Computed minimum direct gaps of crystals of space group I-4 that contain oxygen

The table below lists the minimum direct gaps of 6 crystals of space group I-4 that contain oxygen, calculated with PBEsol in SIESTA 5.4.2. The structures used here come from an earlier relaxation with r2SCAN, not with the method of the present calculations. You do not need a calculation for the mean atomic mass: it is determined by the formula alone.

| crystal | mean atomic mass (u) | minimum direct gap (eV) |
|---|---|---|
| ZrHfGe2O8 | 45 | 4.1 |
| Sc2TaNbO8 | 41 | 3.7 |
| SrCaNbGaO6 | 39 | 3.5 |
| SrCaTaGaO6 | 47 | 4.2 |
| SrCaGaSbO6 | 42 | 1.8 |
| BaCaZrHfO6 | 54 | 3.8 |

The minimum direct gap and the mean atomic mass tend to move together in this table, although not every pair of crystals follows the pattern. One exception is ZrHfGe2O8, whose minimum direct gap of 4.1 eV is larger than the 3.8 eV of BaCaZrHfO6, whilst its mean atomic mass, 45 u, is lower than 54 u. The largest minimum direct gap in the table belongs to SrCaTaGaO6 and the smallest minimum direct gap to SrCaGaSbO6.